Values of electron affinity, minimum direct gap and ionisation energy for films that contain tin

The table lists the electron affinity, minimum direct gap and ionisation energy of 9 films that contain tin, calculated with HSE06 in the unnamed plane-wave code. Structural relaxation had been carried out separately, with PBEsol.

```
crystal             crystal structure                    film  electron affinity (eV)  minimum direct gap (eV)  ionisation energy (eV)
Hg5Ge3Sn2S5(11-20)                  –  9 Å, Sn at the surface                   3.868                      1.3                    4.74
ZnSnF6(10-10)                     R-3                   7.6 Å                   5.766                      4.3                   10.05
SrCdSnH2(11-20)                  P3m1                  14.2 Å                   3.676                      1.1                    4.31
Mg2SiSnN4(100)                    I-4                  11.8 Å                   5.127                      0.6                    5.71
Zr2AuIrSn2(11-20)                 R3m                   9.0 Å                   4.087                      0.2                    4.24
ZnBeGeSnP4(100)                   I-4                  13.5 Å                   4.712                      0.7                    5.22
GeSn2N4(010)                   P2_1/m                   8.3 Å                   5.175                      1.1                    6.28
Sn2Pb3Te4Se(100)                 I4mm                   8.9 Å                   3.914                      0.9                    4.74
Sn3N4(0001)                    P6_3/m                   8.6 Å                   5.329                      1.1                    6.38
```

No crystal in the table exceeds the ionisation energy of ZnSnF6(10-10) (10.05 eV), and none falls below that of Zr2AuIrSn2(11-20) (4.24 eV). The electron affinity and the ionisation energy tend to increase together across the table. A counterexample is Zr2AuIrSn2(11-20), whose electron affinity of 4.087 eV is larger than the 3.868 eV of Hg5Ge3Sn2S5(11-20), while its ionisation energy, 4.24 eV, is lower than the 4.74 eV found for Hg5Ge3Sn2S5(11-20).